VASP 6.6.1 was used with r2SCAN to calculate the density and maximum zone-centre phonon frequency without LO shift of 14 crystals of two elements. The table gives the results.

| crystal | structure | density (g/cm³) | max. phonon at Γ, no LO shift (cm⁻¹) |
|---|---|---|---|
| PbTe | NiAs type | 7.84 | 108 |
| GaIr | CsCl type | 15.65 | 173 |
| TaW3 | Cu3Au type | 18.07 | 198 |
| FePd3 | Cu3Au type | 10.81 | 218 |
| ZrGa3 | Cu3Au type | 7.28 | 225 |
| SrCl2 | Pnnm | 2.68 | 231 |
| TaSn | P6_3/mmc | 9.12 | 232 |
| TiMo | CsCl type | 7.59 | 245 |
| RuSn2 | rutile | 7.85 | 256 |
| AlCo | CsCl type | 6.35 | 350 |
| TaAl3 | Cmmm | 6.73 | 361 |
| Al2Ru | I4/mmm | 6.25 | 456 |
| Si7C | Pmm2 | 2.51 | 700 |
| Al2O3 | R3m | 3.76 | 876 |

The density is highest for TaW3 and lowest for Si7C. The values are 18.07 g/cm³ and 2.51 g/cm³. Crystals with a higher maximum zone-centre phonon frequency without LO shift mostly have a lower density. TaAl3 and SrCl2 break the tendency. With 361 cm⁻¹, the maximum zone-centre phonon frequency without LO shift of TaAl3 is higher than the 231 cm⁻¹ of SrCl2. Its density, 6.73 g/cm³, is higher than the 2.68 g/cm³ of SrCl2.